The bulk modulus, elastic constant C33 and minimum optical phonon frequency in this table belong to 11 crystals that contain arsenic and result from calculations with PET-OMAD-S in UPET. Note the difference in origin: the calculations give the other values, while the formula gives the mean atomic mass.

```
crystal      structure  bulk modulus (GPa)  C33 (GPa)  min. optical phonon at Γ (cm⁻¹)  mean atomic mass (u)
CsLaAsCl           R3m                27.5         36                            48.31                  95.5
KNaMg2As2         P4mm                29.7         45                            86.82                  43.4
K3Cu3As2          R-3m                26.6         54                            55.83                  57.2
Sr6GaAs5      P6_3/mcm                30.1         58                            41.81                  80.8
GaIn2SbAs2       I-4m2                49.5         71                            39.92                  95.2
Al2Ga2InAs5      I-4m2                62.9         92                            47.39                  68.3
Ga3SbAs2          P3m1                56.5        117                            46.78                  80.1
Al3InBAs5          R3m                70.1        154                            34.95                  58.1
Al3AsN2          I-4m2               136.0        178                           142.28                  30.6
CuAsN2           I-42d               161.4        213                            90.23                  41.6
TaSiAs          P4/nmm               162.3        311                           103.39                  94.7
```

You can see a tendency for the elastic constant C33 to be higher where the bulk modulus is higher. CsLaAsCl and K3Cu3As2 go against the tendency. The bulk modulus of CsLaAsCl is higher (27.5 GPa, compared with 26.6 GPa), and still its elastic constant C33 is lower: 36 GPa compared with 54 GPa. TaSiAs has the highest bulk modulus in the table, 162.3 GPa, and K3Cu3As2 has the lowest, 26.6 GPa.